Films that contain indium: minimum direct gap, mean nearest-neighbour distance and electron affinity

The table lists minimum direct gap, mean nearest-neighbour distance and electron affinity for 13 films that contain indium. All values were obtained from LDA calculations in CP2K.

```
crystal          crystal structure                     film  minimum direct gap (eV)  mean nearest-neighbour distance (Å)  electron affinity (eV)
In2IBr(010)                   Amm2                    9.3 Å                    1.307                                3.011                    3.87
Al2InSbAs2(100)               Imm2                   10.5 Å                    0.943                                2.492                    4.46
In2SbAs(110)                 I-42d                   13.4 Å                    0.520                                2.657                    4.26
GaInSeS(100)                Pmn2_1                    7.7 Å                    1.179                                2.385                    4.70
InTlSe2(101)                I4/mcm                    7.6 Å                    1.366                                2.674                    3.90
AlInAs2(11-20)                P3m1                   10.4 Å                    1.248                                2.471                    4.04
Al3In2N5(001)                    –  10 Å, In at the surface                    1.486                                2.009                    1.81
InAs(110)              zinc blende                    6.5 Å                    0.822                                2.614                    4.68
InN(110)               zinc blende                    3.6 Å                    1.190                                2.042                    4.66
GaInSbP(11-20)                P3m1                    4.2 Å                    1.393                                2.413                    4.07
GaIn2N3(100)                Cmc2_1                    5.2 Å                    0.227                                1.993                    4.99
Sc2InN3(010)                  Immm                    6.8 Å                    1.308                                2.199                    3.33
GaIn2P3(010)                  Imm2                   12.1 Å                    1.056                                2.409                    4.16
```

Crystals with a larger electron affinity tend to have a smaller minimum direct gap. This does not hold for GaInSeS(100) and In2SbAs(110): GaInSeS(100) has the larger electron affinity (4.70 eV against 4.26 eV), but its minimum direct gap is larger (1.179 eV against 0.520 eV). Minimum direct gaps range from 0.227 eV for GaIn2N3(100) to 1.486 eV for Al3In2N5(001).